Computed elastic constant C11, density and bulk modulus for crystals that contain germanium

In this section I turn to 13 crystals that contain germanium. Their elastic constant C11, density and bulk modulus, as listed below, come from calculations with MACE-MPA-0 that I carried out in MACE 0.3.16. The mean atomic mass is derived from the formula of each crystal and not from the calculations.

```
crystal     structure  C11 (GPa)  density (g/cm³)  bulk modulus (GPa)  mean atomic mass (u)
Si4GeC5          P3m1      432.4            3.729               205.9                  24.5
HfNbSiGeO8      I-4m2      365.9            6.106               205.0                  41.7
Sr2HfGeO6       Fm-3m      297.7            6.878               165.3                  52.2
MgGeO3            R32      291.7            4.804               164.9                  29.0
YMn2Ge2C       P4/mmm      270.3            6.921               143.7                  59.3
Ni4Si3Ge           R3      264.8            6.976               174.3                  49.0
Hf2Co4SiGe     P4/mmm      261.9           10.732               185.5                  86.7
CdCo6Ge6       P6/mmm      250.0            8.576               158.3                  69.4
Si3GeSn2         P3m1      101.3            4.261                67.3                  65.7
SrGe4          I4/mmm       81.3            5.381                49.8                  75.6
Ba3GeO          Pm-3m       78.6            5.289                41.1                 100.1
CuGeSe3           R3c       78.0            5.834                58.8                  74.6
Ga4GeSb2Te      I-42m       67.4            5.243                47.8                  90.3
```

A higher bulk modulus goes, in most cases, with a higher elastic constant C11. A counterexample: Hf2Co4SiGe (bulk modulus 185.5 GPa, elastic constant C11 261.9 GPa) and MgGeO3 (bulk modulus 164.9 GPa, elastic constant C11 291.7 GPa). The bulk modulus of Hf2Co4SiGe is higher, yet its elastic constant C11 is lower. No crystal in the table exceeds Si4GeC5 in elastic constant C11 (432.4 GPa), and none falls below Ga4GeSb2Te (67.4 GPa).